We calculated mean nearest-neighbour distance, band gap and formation energy for 9 crystals that contain sulfur with PBEsol, using VASP, and put the results in the table below. Just to be clear, the mean atomic mass comes from the formula, not from the calculations.

| crystal | mean nearest-neighbour distance (Å) | band gap (eV) | formation energy (eV/atom) | mean atomic mass (u) |
|---|---|---|---|---|
| MgSO4 (Pnma) | 1.56 | 5.69 | −2.076 | 20.1 |
| LiNbSO2 (Cc) | 2.00 | 0.71 | −2.004 | 32.8 |
| Zr4Hf2CS5 (P3m1) | 2.49 | 0.00 | −1.414 | 74.5 |
| ScTlS2 (R-3m) | 2.72 | 0.64 | −1.398 | 78.4 |
| ZrHfSiGeS2 (P-4m2) | 2.60 | 0.00 | −1.259 | 72.4 |
| Zn5Se4S (I-4m2) | 2.41 | 1.34 | −0.689 | 67.5 |
| Zn5Se4S (R3m) | 2.40 | 1.27 | −0.688 | 67.5 |
| Zn4PbS5 (I4/mmm) | 2.45 | 0.00 | −0.431 | 62.9 |
| ZnSn2SeS2 (Imm2) | 2.47 | 0.00 | −0.338 | 74.3 |

Crystals with a larger mean nearest-neighbour distance mostly have a smaller band gap. It doesn't hold for ScTlS2 compared with Zn4PbS5. Its mean nearest-neighbour distance is larger (2.72 Å against 2.45 Å), yet its band gap, at 0.64 eV, is larger than that of Zn4PbS5, at 0.00 eV.

As a rule, PBEsol underestimates band gaps relative to measured values.